**Computed work function and density of states near the Fermi level of films with (100) faces**

The work function and density of states near the Fermi level shown here for 7 films with (100) faces were obtained by calculation, with PBE as the method and CP2K as the program. The crystal structures were relaxed beforehand with LDA.

<table>
<tr><th>crystal</th><th>crystal structure</th><th>film</th><th>work function (eV)</th><th>DOS within 0.2 eV of the Fermi level (states/eV per atom)</th></tr>
<tr><td>TaAl2Ni(100)</td><td>I-4m2</td><td>7.5 Å</td><td>4.221</td><td>0.77</td></tr>
<tr><td>TiTaSi2(100)</td><td>–</td><td>10 Å, Ti at the surface</td><td>4.084</td><td>0.62</td></tr>
<tr><td>ZrTi2Ta3Si6(100)</td><td>–</td><td>10 Å, Zr at the surface</td><td>3.935</td><td>0.56</td></tr>
<tr><td>CoHgPd2O4(100)</td><td>C2/m</td><td>11.8 Å</td><td>3.760</td><td>0.52</td></tr>
<tr><td>Co4Ru3(100)</td><td>C2/m</td><td>12.4 Å</td><td>4.732</td><td>1.62</td></tr>
<tr><td>W4P3N(100)</td><td>–</td><td>11 Å, N at the surface</td><td>4.677</td><td>0.60</td></tr>
<tr><td>WMoSi4(100)</td><td>C2/m</td><td>3.9 Å</td><td>4.468</td><td>1.10</td></tr>
</table>

The highest density of states near the Fermi level in the table belongs to Co4Ru3(100), at 1.62 states/eV per atom, and the lowest to CoHgPd2O4(100), at 0.52 states/eV per atom. On the whole, crystals with a larger work function also have a higher density of states near the Fermi level, though the pattern is not without exceptions. W4P3N(100) does not fit this tendency: its work function is larger than that of TaAl2Ni(100) (4.677 eV against 4.221 eV), yet its density of states near the Fermi level is lower (0.60 states/eV per atom against 0.77 states/eV per atom).